I used VASP with PBE to calculate the densities of 14 crystals that contain palladium, and the table lists the results. The column of mean atomic masses is derived from the formulas alone.

```
crystal    structure  mean atomic mass (u)  density (g/cm³)
Na4Pd          Pm-3m                    40             1.90
PdCl4             C2                    50             2.11
KPd2Se2I        P4mm                    89             4.05
PdB3        P4_2/mcm                    35             4.91
PdGeF4         F-43m                    43             5.98
Al4Ni3Pd       Im-3m                    49             6.33
SmAl3Pd2      P6/mmm                    74             6.65
Nb2PdSe5      I4/mmm                    86             7.74
Pd3Cl     Cu3Au type                    89             8.94
PdW2Si5       P4/mmm                    77             9.06
Cu3Pd         P4/mmm                    74             9.57
Pd4Pt          Im-3m                   124            10.30
PdPt3Ru        Pm-3m                   159            12.44
AuPd         WC type                   152            15.14
```

At 15.14 g/cm³, the density of AuPd is the highest in the set. The lowest density belongs to Na4Pd, with 1.90 g/cm³. The table shows a general trend of higher mean atomic masses in crystals with higher densities.

The tendency does not hold for SmAl3Pd2 and KPd2Se2I. The density is 6.65 g/cm³ for SmAl3Pd2 and 4.05 g/cm³ for KPd2Se2I, so it is higher for SmAl3Pd2, whereas the mean atomic mass of SmAl3Pd2 (74 u) is lower than that of KPd2Se2I (89 u). The lower density of KPd2Se2I despite its heavier atoms follows from the space they occupy: the volume per atom is 36.7 Å³ for KPd2Se2I and 18.5 Å³ for SmAl3Pd2.

With PBE, volumes are usually slightly overestimated, which makes the densities slightly too low.